## Table of outward shift of the neighbours, maximum shift of a host atom and defect formation energy for point defects in crystals that contain selenium

We calculated the outward shift of the neighbours, maximum shift of a host atom and defect formation energy of 10 point defects in crystals that contain selenium with SevenNet-l3i5+D3(BJ). The calculations were run in SevenNet. The results are in the table.

| crystal | crystal structure | defect | mean outward shift of neighbours (Å) | max. shift of a host atom (Å) | defect formation energy (eV) |
|---|---|---|---|---|---|
| Sn2SeS3 | P3m1 | Sn vacancy (next to 3 S and 3 Se), cell of 23 atoms | -0.028 | 1.05 | 2.8 |
| Al4CdP4Se | R3m | Al vacancy (site 4 of 4), cell of 39 atoms | 0.433 | 0.67 | 4.4 |
| Ga2In2Se3S | P3m1 | Se-on-S antisite, cell of 32 atoms | 0.059 | 0.06 | 0.1 |
| GaIn3Te2Se2 | P3m1 | Se-on-Te antisite (next to 3 In), cell of 32 atoms | -0.057 | 0.06 | -0.5 |
| BiSe | P-3m1 | Se vacancy (site 3 of 3), cell of 35 atoms | -0.015 | 0.16 | 1.1 |
| GaInSeS | – | S vacancy, sheet, cell of 35 atoms | -0.201 | 0.24 | 1.6 |
| WMoSe4 | P-6m2 | Mo-on-W antisite, cell of 24 atoms | -0.003 | 0.00 | -0.3 |
| Sb4Se3S3 | P2_1/m | Sb vacancy (next to 5 S and 1 Se), cell of 39 atoms | 0.069 | 0.33 | 1.8 |
| W3Se2S4 | P3m1 | Se-on-S antisite (site 4 of 4), cell of 36 atoms | 0.010 | 0.02 | 0.6 |
| GaIn3TeSe3 | P3m1 | Se vacancy (site 3 of 3), cell of 31 atoms | -0.181 | 0.19 | 2.1 |

In the table, the outward shift of the neighbours ranges from -0.201 Å for the S vacancy in GaInSeS to 0.433 Å for the Al vacancy in Al4CdP4Se. So the Al vacancy in Al4CdP4Se has the largest outward shift of the neighbours and the S vacancy in GaInSeS the smallest outward shift of the neighbours. For these crystals, the defect formation energy does not follow the outward shift of the neighbours in any clear way. The 4 crystals that contain indium have a mean outward shift of the neighbours of -0.095 Å. For the rest, the mean is 0.078 Å. The defects carry no charge. Their energies count atoms as exchanged with the pure elements.